Maximum atomic spin moments in crystals that contain oxygen

Calculations with r2SCAN in VASP give the maximum atomic spin moments shown here. The set holds 15 crystals that contain oxygen. Structure relaxation was done separately, with PBE+U. The formula fixes the mean atomic mass. It is not an output of the calculations.

| crystal | max. spin moment of an atom (μB) | mean atomic mass (u) |
|---|---|---|
| Mn2CrSO7 (P2_1) | 4.5 | 27.8 |
| MgVFeO4 (Cmcm) | 3.6 | 27.9 |
| V6Fe2NiO18 (P-1) | 3.8 | 28.3 |
| VMnO2F2 (Ama2) | 4.5 | 29.3 |
| Ca3Mn2O5 (Immm) | 3.5 | 31.0 |
| Ca2CrRuO6 (P4/mmm) | 2.6 | 32.9 |
| Cr2As2O7 (C2/m) | 3.7 | 33.3 |
| CaNbCoO5 (C2/c) | 3.0 | 34.0 |
| Li2FeCu4O4 (P4_2/nmc) | 3.5 | 35.3 |
| NaMn6TlO12 (P2) | 3.8 | 37.4 |
| Sr5V3Ni2O14 (P-3m1) | 1.6 | 38.8 |
| LiHfNiO4 (Cmcm) | 1.0 | 44.0 |
| Rb4K2Ni2O5 (P4_2/mnm) | 1.4 | 47.5 |
| Sr5CoSn3O12 (Cm) | 2.5 | 49.8 |
| MnBi2O6 (P4_2/mnm) | 3.0 | 63.2 |

As a rule, a higher mean atomic mass goes with a smaller maximum atomic spin moment. Some crystals may not follow it. One exception is NaMn6TlO12 compared with Ca3Mn2O5. The mean atomic mass of NaMn6TlO12 is higher (37.4 u against 31.0 u). Its maximum atomic spin moment, 3.8 μB, is still larger than the 3.5 μB of Ca3Mn2O5. Of the crystals listed, 4 contain nickel. On average their maximum atomic spin moment is 1.9 μB, against 3.5 μB for the rest.